# Maximum atomic spin moments of crystals of space group Pmmm

Calculations with revPBE in VASP give the maximum atomic spin moments of the 6 crystals of space group Pmmm listed in the table below. A word on the structures: they were relaxed with PBEsol before the calculations reported here. The mean atomic mass in the table is not a result of the calculations. It follows directly from the formula.

```
crystal	mean atomic mass (u)	max. spin moment of an atom (μB)
CoCuPt2	128.16	1.97
Fe2PdPt	103.30	2.91
Fe3Ni5Pt3Ir	103.20	3.04
Fe3Ni5PdPt3	96.06	3.08
Fe3CoNi5Pt3	92.10	2.99
MnFe3Ni5Pt3	91.76	3.39
```

A higher mean atomic mass mostly goes together with a smaller maximum atomic spin moment in this table, although some crystals depart from this. Exceptions exist, and Fe3Ni5Pt3Ir and Fe3CoNi5Pt3 provide one. Although Fe3Ni5Pt3Ir has the higher mean atomic mass of the two, 103.20 u against 92.10 u, its maximum atomic spin moment of 3.04 μB is larger than that of Fe3CoNi5Pt3, 2.99 μB. Of all the crystals in the table, MnFe3Ni5Pt3 has the largest maximum atomic spin moment, 3.39 μB, and CoCuPt2 the smallest, 1.97 μB.